Computed volumes per atom for crystals that contain aluminium

The following table gives volumes per atom for 7 crystals that contain aluminium. The values were obtained with r2SCAN, as implemented in GPAW 26.7.0. Mean atomic masses are obtained from the chemical formula, not from the calculations.

| crystal | structure | volume per atom (Å³) | mean atomic mass (u) |
|---|---|---|---|
| MnAlCo2 | P4/mmm | 11.442 | 50 |
| MgAl2 | Cmmm | 17.843 | 26 |
| Li2TiAl | Heusler | 14.757 | 22 |
| Al3Cu2Ag | Fmm2 | 14.843 | 53 |
| NbAl2 | fluorite | 20.202 | 49 |
| Al3Cu3Ir2 | C2/m | 13.172 | 82 |
| LuAl3N4 | P3m1 | 11.878 | 39 |

The largest volume per atom belongs to NbAl2 (20.202 Å³). The smallest belongs to MnAlCo2 (11.442 Å³). The volume per atom does not follow the mean atomic mass in any clear way here.